Fermi velocities calculated for crystals that contain oxygen

Using VASP, the Fermi velocities of the 8 crystals that contain oxygen collected in this table were computed with PBE. For every crystal, the structure entering these calculations had first been relaxed with PBEsol. As for the mean atomic mass, it is fixed by the formula and does not depend on the calculations.

| crystal | structure | mean atomic mass (u) | mean Fermi velocity (×10⁵ m/s) |
|---|---|---|---|
| MgFeO2 | R-3m | 28 | 2.015 |
| Zr2NO | R-3m | 53 | 7.131 |
| LiNiO2 | C2/m | 24 | 1.445 |
| GaCuO2 | R3m | 41 | 1.808 |
| V2CO | R-3m | 32 | 4.150 |
| FeO | rock salt | 36 | 3.115 |
| Zr2CO | P4/mmm | 53 | 7.479 |
| InCuO2 | P4mm | 53 | 5.677 |

Moving to entries with a higher mean atomic mass, one usually finds that the Fermi velocity is higher as well. This does not hold for GaCuO2 compared with V2CO. With a higher mean atomic mass, 41 u versus 32 u, GaCuO2 nonetheless has a lower Fermi velocity, 1.808 ×10⁵ m/s versus 4.150 ×10⁵ m/s.